The workflow computed band gaps for 6 crystals of space group C2/m. It used r2SCAN+D4 as the method and VASP 6.6.1 as the program. The results are collected in the following table. The structures used here come from a prior relaxation with PBEsol. The column for mean atomic mass does not come from the calculations. It is derived from the formula of each crystal.

```
crystal    band gap (eV)  mean atomic mass (u)
Al2O3                5.5                    20
Na6LiCuS4            2.6                    28
Na6LiAgS4            2.9                    32
Na6LiAuS4            3.0                    39
La4B2N5              0.0                    59
La4Ga2N5             0.0                    70
```

Sorting by band gap gives a rough picture of the mean atomic mass. Crystals with a larger band gap mostly have a lower mean atomic mass. Compare Na6LiAuS4 with Na6LiCuS4. The band gap is 3.0 eV for Na6LiAuS4 and 2.6 eV for Na6LiCuS4, so it is larger for Na6LiAuS4. The mean atomic mass is 39 u for Na6LiAuS4 and 28 u for Na6LiCuS4, which is higher for Na6LiAuS4.